Calculated effective electron mass and band gap for crystals that contain sulfur

For 9 crystals that contain sulfur, the effective electron mass and band gap were calculated with PBEsol, using CP2K 2026.2. The results are collected in the table that follows. The atomic positions and cell shapes come from a prior relaxation at the PBE level. No calculation was needed for the mean atomic mass, which is fixed by the composition of each crystal.

| crystal | structure | mean atomic mass (u) | electron mass (mₑ) | band gap (eV) |
|---|---|---|---|---|
| MgZn4S5 | I-4m2 | 45 | 0.17 | 2.0 |
| Ga2CdS4 | I-4 | 54 | 0.20 | 1.9 |
| Li2GeSe2S | Cc | 46 | 0.39 | 1.6 |
| Zn4CdS5 | I-4m2 | 53 | 0.14 | 1.5 |
| Zn4PbS5 | I-4m2 | 63 | 0.64 | 1.1 |
| ZrHfS4 | Pc | 66 | 0.61 | 0.7 |
| NaLiNbPS6 | R3 | 35 | 1.20 | 0.7 |
| NaS | P-62m | 28 | 0.37 | 0.7 |
| Na2NbPS6 | R3 | 36 | 0.81 | 0.5 |

The effective electron mass ranges from 0.14 mₑ for Zn4CdS5 to 1.20 mₑ for NaLiNbPS6. Where the band gap is larger, the effective electron mass is generally smaller. One departure from the rule concerns Ga2CdS4 and Zn4CdS5. Although Ga2CdS4 has the larger band gap (1.9 eV, compared with 1.5 eV), its effective electron mass of 0.20 mₑ is larger than the 0.14 mₑ of Zn4CdS5. One more counterexample is found in Zn4PbS5 and NaS. Even though Zn4PbS5 has the larger band gap of the two (1.1 eV versus 0.7 eV), the effective electron mass of Zn4PbS5 is larger, at 0.64 mₑ compared with 0.37 mₑ. Those 3 crystals that contain sodium average 0.79 mₑ in effective electron mass, while the remaining ones average 0.36 mₑ.

As a rule, PBEsol yields band gaps that are somewhat smaller than the measured values.